## Computed maximum atomic spin moment and density of states near the Fermi level, point defects in crystals that contain nickel

This data set lists the maximum atomic spin moment and density of states near the Fermi level of 6 point defects in crystals that contain nickel. All values were calculated with LDA in SIESTA. Geometry relaxation was done separately with PBEsol, and the resulting structures were used as they stood.

| crystal | crystal structure | defect | max. spin moment of an atom (μB) | DOS within 0.4 eV of the Fermi level (states/eV per atom) |
|---|---|---|---|---|
| Al4Co2NiIr | P4/mmm | Pd-doped, cell of 32 atoms | 0.0 | 0.471 |
| MnNiSb | half-Heusler | Sb interstitial, cell of 25 atoms | 3.8 | 0.498 |
| CaNi4O8 | R-3m | Au-doped, cell of 26 atoms | 1.2 | 0.504 |
| Mn2NiAuSb2 | R3m | Sb-on-Au antisite, cell of 24 atoms | 3.8 | 0.513 |
| CoNi2Cu3 | P3m1 | 25% Ga | 1.5 | 0.820 |
| NiPd | R-3m | 25% In | 0.4 | 1.276 |

At 1.276 states/eV per atom, the density of states near the Fermi level of NiPd with 25% In is the highest in the table, whereas that of Pd-doped Al4Co2NiIr, at 0.471 states/eV per atom, is the lowest. The maximum atomic spin moment of a crystal here gives little indication of its density of states near the Fermi level.